**Computed ionisation energy and band gap for sheets that contain tin**

Each of the 7 sheets that contain tin in the table was calculated with r2SCAN using GPAW 26.7.0, and the columns give their ionisation energy and band gap. The geometries entering these calculations come from an earlier relaxation with r2SCAN+D3(BJ).

| crystal | form | ionisation energy (eV) | band gap (eV) |
|---|---|---|---|
| SnS2 | single layer | 7.11 | 1.972 |
| Hf2SnS6 | single layer | 6.91 | 1.453 |
| PtSnS4 | single layer | 6.40 | 1.448 |
| SnSe2 | turned 180°, Se over Se | 6.31 | 0.998 |
| Sn4TeSe4S3 | single layer | 6.26 | 1.017 |
| GeSnS4 | 3 layers | 6.10 | 1.526 |
| Pt2SnSe4S2 | 2 layers | 6.03 | 1.471 |

Knowing the ionisation energy of a crystal in this table tells us little about its band gap. Averaged over the 3 crystals that contain selenium, the ionisation energy is 6.20 eV. For the remaining crystals the mean is 6.63 eV. The ionisation energy ranges from 6.03 eV for Pt2SnSe4S2 to 7.11 eV for SnS2.